**Degree of spin polarisation near the Fermi level and maximum atomic spin moment of crystals of three elements**

Calculations with LDA+U in VASP give the degree of spin polarisation near the Fermi level and maximum atomic spin moment shown here. The set holds 9 crystals of three elements. Each crystal structure was first relaxed with PBEsol, then used in these calculations.

```
crystal                degree of spin polarisation (%)  max. spin moment of an atom (μB)
GaCuO2 (P3m1)                                    38.29                             0.108
Sr2RhO4 (I4/mmm)                                  6.97                             0.219
TiTaO4 (Cmmm)                                    55.08                             0.430
VNF (Cmmm)                                       99.93                             1.520
Sr2CrO4 (I4/mmm)                                 99.95                             2.078
VAsF (Cmmm)                                       9.06                             2.334
DyMn2Si2 (I4/mmm)                                55.30                             4.453
DyNiSb (half-Heusler)                            98.08                             4.896
GdYGe2 (Amm2)                                     3.19                             6.950
```

Compare the two ends. Sr2CrO4 shows the highest degree of spin polarisation near the Fermi level, 99.95 %. GdYGe2 shows the lowest degree of spin polarisation near the Fermi level, 3.19 %. Degree of spin polarisation near the Fermi level and maximum atomic spin moment do not follow each other in any clear way in this set. A similar degree of spin polarisation near the Fermi level does not mean a similar maximum atomic spin moment. Sr2CrO4 and DyNiSb show this: 99.95 % and 98.08 %, but 2.078 μB and 4.896 μB.